This table gives bulk modulus, elastic constant C11 and Young's modulus for 8 crystals of space group P6/mmm. None of these values are measured. They come from PET-OMat-S calculations carried out in UPET.

```
crystal	bulk modulus (GPa)	C11 (GPa)	Young's modulus (GPa)
PrMn3C2	197.5	317.73	243
CaHfNi10	156.5	251.19	195
CaHfPt10	188.4	273.17	185
CaHfPd10	134.3	210.90	138
MgCo6Sn6	122.5	194.49	131
Hf4Sn3	107.6	155.95	113
Ta	185.9	296.77	107
La2Zn3Pd4Ge3	90.3	141.76	93
```

Crystals with a higher elastic constant C11 mostly have a higher bulk modulus as well, though this is a tendency and not a strict rule. Compare Ta with CaHfPt10. Although Ta has the higher elastic constant C11 (296.77 GPa versus 273.17 GPa), its bulk modulus of 185.9 GPa is lower than the 188.4 GPa of CaHfPt10. For CaHfNi10 251.19 GPa, CaHfPd10 210.90 GPa, CaHfPt10 273.17 GPa, where one element moves down its group and the rest is unchanged, the elastic constant C11 neither increases nor decreases consistently. Of all the crystals listed, PrMn3C2 has the highest elastic constant C11, at 317.73 GPa. The lowest value belongs to La2Zn3Pd4Ge3, at 141.76 GPa.